Calculated maximum zone-centre phonon frequency without LO shift, volume per atom and minimum optical phonon frequency of crystals that contain aluminium

The maximum zone-centre phonon frequency without LO shift, volume per atom and minimum optical phonon frequency shown here for 8 crystals that contain aluminium come from SevenNet-l3i5 calculations run in SevenNet.

| crystal | max. phonon at Γ, no LO shift (cm⁻¹) | volume per atom (Å³) | min. optical phonon at Γ (cm⁻¹) |
|---|---|---|---|
| GaAlSb2 (R3m) | 263.9 | 30.0 | 43.65 |
| AlInHgTe2Se2 (C2) | 328.3 | 32.1 | 33.13 |
| AlBBiAs (P3m1) | 587.1 | 22.7 | 68.30 |
| GaAlSb2 (Pmn2_1) | 276.6 | 29.9 | 46.96 |
| Al3SbAs2 (Cm) | 338.7 | 26.1 | 55.58 |
| TaNbAl2O8 (I-4) | 779.1 | 9.9 | 152.22 |
| AlGaInP3 (P3m1) | 394.4 | 22.5 | 64.41 |
| Al2PbC2 (P-3m1) | 550.5 | 14.8 | -205.05 |

There is a general tendency here: the maximum zone-centre phonon frequency without LO shift is mostly lower where the volume per atom is larger. AlInHgTe2Se2 and GaAlSb2 (R3m) go against the trend. With 32.1 Å³ against 30.0 Å³, AlInHgTe2Se2 has the larger volume per atom, yet its maximum zone-centre phonon frequency without LO shift of 328.3 cm⁻¹ is higher than the 263.9 cm⁻¹ of GaAlSb2 (R3m). The table uses negative numbers for imaginary frequencies. If one appears, the structure as shown is not a stable one.